I calculated the Debye temperature, shear modulus and volume per atom of 14 crystals that contain oxygen with PET-OMat-S in UPET, and the table below lists the results.

\begin{tabular}{lrrrr}
\hline
crystal & structure & elastic Debye temperature (K) & shear modulus (GPa) & volume per atom (Å³) \\
\hline
Ba2HgTeO6 & Fm-3m & 282 & 33 & 15.8 \\
CaPd4O8 & R-3m & 346 & 34 & 14.5 \\
SrCd3O4 & Pm-3m & 363 & 49 & 14.7 \\
MnZnSn2O6 & R3 & 389 & 44 & 12.3 \\
BaHfMn2O6 & R3 & 402 & 54 & 13.0 \\
Ta3IrO8 & P2/m & 406 & 77 & 11.9 \\
Ir3WO8 & Immm & 438 & 94 & 11.2 \\
VWO4 & Pnc2 & 442 & 64 & 11.4 \\
ScFe2RuO6 & R3 & 521 & 64 & 11.0 \\
Li4Cr3NiO8 & R-3m & 587 & 58 & 9.1 \\
CaCrB2O6 & R-3 & 597 & 51 & 10.5 \\
ZrVO4 & Pc & 601 & 84 & 11.1 \\
TiNbO4 & Pc & 624 & 88 & 11.6 \\
Mg2SiGeO6 & R3 & 768 & 104 & 9.6 \\
\hline
\end{tabular}

The volume per atom ranges from 9.1 Å³ for Li4Cr3NiO8 to 15.8 Å³ for Ba2HgTeO6. I see the volume per atom and the Debye temperature moving in opposite directions in most cases: a crystal with a larger volume per atom usually has a lower Debye temperature. Compare TiNbO4 with ScFe2RuO6: the first has the larger volume per atom (11.6 Å³ against 11.0 Å³) and still the higher Debye temperature (624 K against 521 K).